6 crystals that contain barium, each with its density, minimum direct gap, volume per atom and effective electron mass. The numbers come from my PBE calculations in Quantum ESPRESSO 7.5.

| crystal | structure | density (g/cm³) | minimum direct gap (eV) | volume per atom (Å³) | electron mass (mₑ) |
|---|---|---|---|---|---|
| BaCO3 | Pnma | 3.79 | 4.4 | 17.28 | 0.59 |
| BaCa2F6 | Immm | 3.80 | 6.8 | 16.07 | 0.53 |
| Ba2CaTi3O9 | P4/mmm | 5.29 | 2.0 | 12.61 | 0.60 |
| Ba2TiSnO6 | Amm2 | 6.32 | 2.3 | 14.11 | 0.43 |
| Ba2TiPbO6 | Amm2 | 6.85 | 1.2 | 15.16 | 0.76 |
| Ba2Hf2N3F3 | P-4m2 | 7.62 | 2.3 | 15.92 | 0.53 |

Where the volume per atom is larger, the minimum direct gap is mostly larger as well. One exception: BaCO3 has a larger volume per atom than BaCa2F6, 17.28 Å³ against 16.07 Å³, but its minimum direct gap is smaller, 4.4 eV against 6.8 eV.